Summary of mean nearest-neighbour distance and entropy at 298 K across crystals that contain tin

Below are mean nearest-neighbour distance and entropy at 298 K of 6 crystals that contain tin. All values come from PBEsol calculations run in Quantum ESPRESSO.

| crystal | mean nearest-neighbour distance (Å) | entropy at 298 K (J/(K·mol of atoms)) |
|---|---|---|
| SnTe (rock salt) | 3.141 | 49.86 |
| Sn3PbSe4 (Pm-3m) | 2.990 | 48.53 |
| Nb6IrSn (Pm-3) | 2.608 | 34.77 |
| Mg2Sn (antifluorite) | 2.915 | 34.29 |
| LiMgPdSn (F-43m) | 2.782 | 32.13 |
| SnO2 (Pa-3) | 2.088 | 18.54 |

The entropy at 298 K spans 18.54 J/(K·mol of atoms) (SnO2) to 49.86 J/(K·mol of atoms) (SnTe). In most cases a higher entropy at 298 K comes with a larger mean nearest-neighbour distance. Nb6IrSn and Mg2Sn run against this: Nb6IrSn has the higher entropy at 298 K (34.77 J/(K·mol of atoms) against 34.29 J/(K·mol of atoms)), yet its mean nearest-neighbour distance is smaller, 2.608 Å against 2.915 Å.